## Calculated mean nearest-neighbour distance and density of crystals of space group P-1

Below are 16 crystals of space group P-1. Their mean nearest-neighbour distance and density were calculated with MACE-MPA-0+D3(BJ). The program was MACE 0.3.16. The mean atomic mass comes from the formula alone. No calculation was needed for it.

| crystal | mean atomic mass (u) | mean nearest-neighbour distance (Å) | density (g/cm³) |
|---|---|---|---|
| HfTiGe2O8 | 42 | 1.92 | 6.6 |
| NbAsO4 | 39 | 1.85 | 4.7 |
| Sc8Al2GaInN12 | 32 | 2.17 | 5.0 |
| RbBH8O7 | 13 | 1.19 | 2.1 |
| Al2Ge4O11 | 31 | 1.75 | 3.6 |
| KBH8O7 | 10 | 1.17 | 1.7 |
| CuPbF6 | 48 | 2.00 | 5.6 |
| Cd3Br4Cl2 | 81 | 2.72 | 4.9 |
| As3H5O10 | 22 | 1.32 | 3.4 |
| TeI | 127 | 2.91 | 5.6 |
| Sn2SeS3 | 69 | 2.60 | 5.0 |
| MnReS4 | 62 | 2.29 | 5.8 |
| Sb4Te3Se3 | 111 | 2.88 | 6.3 |
| NbBiO4 | 61 | 2.00 | 7.4 |
| SiGeSn2O8 | 39 | 1.86 | 6.2 |
| Hf2SiGeO8 | 49 | 1.86 | 7.8 |

As a rule, a larger mean nearest-neighbour distance goes with a higher mean atomic mass in this table. An exception is Sc8Al2GaInN12. Its mean nearest-neighbour distance of 2.17 Å is larger than the 1.86 Å of Hf2SiGeO8. Its mean atomic mass of 32 u is lower than the 49 u of Hf2SiGeO8. The mean nearest-neighbour distance ranges from 1.17 Å for KBH8O7 to 2.91 Å for TeI.